Distance to the site's neighbours and maximum gap near the Fermi level across silicon-doped crystals

For 19 silicon-doped crystals, we calculated the distance to the site's neighbours and maximum gap near the Fermi level. The calculations used r2SCAN and were carried out in the unnamed code.

| crystal | crystal structure | defect | mean distance to neighbours (Å) | max. gap near the Fermi level (eV) |
|---|---|---|---|---|
| InBO3 | R-3c | Si-doped, cell of 40 atoms | 1.60 | 3.002 |
| Na7Al3O8 | P-1 | Si-doped, cell of 36 atoms | 1.65 | 3.214 |
| Ta2O5 | Cmmm | Si-doped, cell of 28 atoms | 1.71 | 1.970 |
| InGaZnO4 | R3m | Si-doped, cell of 28 atoms | 1.76 | 1.797 |
| AlGa2N3 | P6_3mc | Si-doped, cell of 36 atoms | 1.78 | 2.601 |
| AlGa5N6 | Cm | Si-doped, cell of 48 atoms | 1.78 | 2.739 |
| GaInN2 | Cm | Si-doped, cell of 36 atoms | 1.80 | 0.766 |
| Mg2TiGeO6 | R3 | Si-doped, cell of 40 atoms | 1.82 | 3.777 |
| Sc3InN4 | C2/m | Si-doped, cell of 32 atoms | 2.07 | 1.140 |
| BP | I-4m2 | Si-doped, +1.5% biaxial strain in the (001) plane, cell of 32 atoms | 2.19 | 1.172 |
| BAs | zinc blende | Si-doped, cell of 54 atoms | 2.27 | 1.308 |
| AlGa2In3P6 | P31m | Si-doped, cell of 36 atoms | 2.28 | 1.496 |
| GaInP2 | P-4m2 | Si-doped, cell of 32 atoms | 2.29 | 1.407 |
| AlGa5P6 | C222 | Si-doped, cell of 24 atoms | 2.39 | 1.475 |
| Al7GaAs8 | P-4m2 | Si-doped, cell of 32 atoms | 2.40 | 1.692 |
| CuSbS2 | Pnma | Si-doped, cell of 32 atoms | 2.43 | 0.347 |
| Al6Ge5 | R-3c | Si-doped, cell of 66 atoms | 2.57 | 0.656 |
| CdTe | wurtzite | Si-doped, cell of 36 atoms | 2.58 | 1.023 |
| Al3Ga4Sb7 | R3m | Si-doped, cell of 42 atoms | 2.65 | 0.250 |

The distance to the site's neighbours is largest for Si-doped Al3Ga4Sb7 (2.65 Å) and smallest for Si-doped InBO3 (1.60 Å). Look down the table, and a pattern appears. A larger distance to the site's neighbours generally goes with a smaller maximum gap near the Fermi level.

The tendency does not hold for Si-doped Al7GaAs8 and Si-doped GaInN2. Of the two, Si-doped Al7GaAs8 has the larger distance to the site's neighbours, at 2.40 Å compared with 1.80 Å. But its maximum gap near the Fermi level of 1.692 eV is larger than the 0.766 eV of Si-doped GaInN2. On average, the distance to the site's neighbours is 1.71 Å for the 5 crystals that contain oxygen. For the rest, it is 2.25 Å. The distance to the site's neighbours of Si-doped AlGa5N6 is 1.78 Å, and that of Si-doped GaInN2 is 1.80 Å. These are nearly the same. The maximum gap near the Fermi level, 2.739 eV against 0.766 eV, is clearly not.